The table below lists the distance to the site's neighbours and maximum gap near the Fermi level of 17 point defects in crystals that contain selenium. I calculated all values with PBEsol in GPAW.

<table>
<tr><th>crystal</th><th>crystal structure</th><th>defect</th><th>mean distance to neighbours (Å)</th><th>max. gap near the Fermi level (eV)</th></tr>
<tr><td>Ga2HgSe4</td><td>I-4</td><td>Cd-doped, cell of 35 atoms</td><td>2.629</td><td>0.886</td></tr>
<tr><td>WSeS</td><td>–</td><td>14.3% As, sheet</td><td>2.555</td><td>1.700</td></tr>
<tr><td>Ga2InSe3</td><td>–</td><td>25% Ge, sheet</td><td>2.510</td><td>1.379</td></tr>
<tr><td>HfSe2</td><td>–</td><td>Ti-doped, sheet, cell of 36 atoms</td><td>2.572</td><td>0.259</td></tr>
<tr><td>GeAsSe</td><td>–</td><td>12.5% Ga, sheet</td><td>2.449</td><td>1.809</td></tr>
<tr><td>PtSeS</td><td>–</td><td>Bi-doped, sheet, cell of 36 atoms</td><td>2.717</td><td>1.104</td></tr>
<tr><td>WMoSe2S2</td><td>–</td><td>25% Cl, sheet</td><td>2.497</td><td>1.072</td></tr>
<tr><td>Al4Te2SeS</td><td>–</td><td>P-doped, sheet, cell of 32 atoms</td><td>2.352</td><td>1.181</td></tr>
<tr><td>Ge2SnTe2Se</td><td>P3m1</td><td>S-doped, cell of 24 atoms</td><td>2.872</td><td>0.311</td></tr>
<tr><td>ZnCdSe2</td><td>P3m1</td><td>12.5% Cl</td><td>2.650</td><td>0.500</td></tr>
<tr><td>Mn2SeS</td><td>R-3m</td><td>Br-doped, cell of 28 atoms</td><td>2.858</td><td>0.477</td></tr>
<tr><td>Ga4Te2SeS</td><td>–</td><td>6.25% Ge, sheet</td><td>2.542</td><td>1.341</td></tr>
<tr><td>Ge2SeS</td><td>–</td><td>6.25% Al, sheet</td><td>2.299</td><td>0.357</td></tr>
<tr><td>Zn2SeS</td><td>P-4m2</td><td>6.25% Mn</td><td>2.419</td><td>1.241</td></tr>
<tr><td>Cd2HgSe2S</td><td>Imm2</td><td>Al-doped, cell of 30 atoms</td><td>2.359</td><td>0.249</td></tr>
<tr><td>ZnCu2GeSe4</td><td>I-4</td><td>Al-doped, cell of 32 atoms</td><td>2.429</td><td>0.219</td></tr>
<tr><td>LiYSe2</td><td>R-3m</td><td>25% Zr</td><td>2.731</td><td>1.029</td></tr>
</table>

No clear tendency links the maximum gap near the Fermi level to the distance to the site's neighbours among these crystals. Nearly the same distance to the site's neighbours does not mean the same maximum gap near the Fermi level here: Zn2SeS with 6.25% Mn has 2.419 Å and 1.241 eV, Al-doped ZnCu2GeSe4 has 2.429 Å and 0.219 eV.